**Formation energy and volume per atom for a set of crystals that contain phosphorus**

The table below lists the formation energy and volume per atom of 18 crystals that contain phosphorus, calculated with MACE-MPA-0+D3(BJ) in MACE 0.3.16.

```
crystal      structure  formation energy (eV/atom)  volume per atom (Å³)
P8TeSe11            P1                       0.027                  25.4
P8Se11S             P1                      -0.012                  24.9
In6SbAs2P3        P3m1                      -0.133                  28.1
In2AsP           P-4m2                      -0.181                  27.2
Al2SbP           P-4m2                      -0.266                  24.0
AlGaIn2AsP3         Pm                      -0.283                  23.6
B4P3N            P-43m                      -0.300                  10.2
Al2BP3            Imm2                      -0.350                  17.0
Ga3AsP2         Cmc2_1                      -0.378                  21.2
Ga5AsP4            R3m                      -0.391                  20.7
Al6SbAs3P2          Cm                      -0.406                  22.6
Al2AsP             R3m                      -0.497                  21.4
LiPSe2              Cm                      -0.543                  19.2
Al6GaP7            R3m                      -0.559                  20.2
MgPSe3             R-3                      -0.647                  23.9
CuPH2O2           C2/m                      -0.840                  11.7
Al2AsPO8           I-4                      -2.483                  15.9
AlPO4           P3_121                      -2.841                  12.9
```

- Of all the crystals here, P8TeSe11 has the highest formation energy (0.027 eV/atom), while AlPO4 has the lowest (-2.841 eV/atom).
- As a rule, a higher formation energy goes with a larger volume per atom in this table, with some exceptions.
- B4P3N and MgPSe3 go against this. The formation energy of B4P3N is higher (-0.300 eV/atom against -0.647 eV/atom), but its volume per atom is smaller than that of MgPSe3 (10.2 Å³ against 23.9 Å³).
- The 3 crystals that contain oxygen have a mean formation energy of -2.055 eV/atom, the others one of -0.328 eV/atom.